A table of band gaps for crystals that contain tungsten

The band gaps of 8 crystals that contain tungsten were calculated with rev-vdW-DF2 in Quantum ESPRESSO 7.5, and the results are collected in the following table. The mean atomic mass is simply obtained from the formula of each crystal, not from the calculations.

```
crystal           band gap (eV)  mean atomic mass (u)
Nb2ReWS8 (Pmm2)           0.000                    68
WMo3Se8 (Pmm2)            0.854                    92
WMoTeSe2S (P3m1)          0.372                   100
ZrHfWSe6 (P3m1)           0.000                   103
V3WTe7Se (Pm)             0.000                   109
NbWSe2S2 (P3m1)           0.000                    83
WMo2O6 (P3m1)             0.454                    52
W3Te5S (Cm)               0.775                   136
```

For the 3 crystals that contain molybdenum, the band gap averages 0.560 eV, whereas the remaining crystals have a mean of 0.155 eV. No clear connection between the band gap and the mean atomic mass can be read from these values. It should be kept in mind that such calculations cannot tell us whether every one of these crystals can be made. Some are known only on paper.